## Data set on crystals with the bcc structure, with volume per atom, elastic constant C12 and Young's modulus

Listed are 7 crystals with the bcc structure with their volume per atom, elastic constant C12 and Young's modulus, as calculated in UPET with PET-OMat-S.

```
crystal  volume per atom (Å³)  C12 (GPa)  Young's modulus (GPa)
K                      72.873        3.3                      4
Sr                     53.780       10.2                     14
Na                     36.934        7.4                      7
Tl                     31.395       23.1                     10
Sb                     27.272       51.3                     47
Li                     20.153       12.7                     10
Ta                     18.249      167.9                     97
```

The largest volume per atom was found for K, at 72.873 Å³. The smallest volume per atom was that of Ta, at 18.249 Å³. In most pairs of crystals, the one with the higher elastic constant C12 had the smaller volume per atom. The comparison of Sr with Na ran the other way. With 10.2 GPa against 7.4 GPa, Sr had the higher elastic constant C12, yet its volume per atom of 53.780 Å³ was larger than the 36.934 Å³ of Na.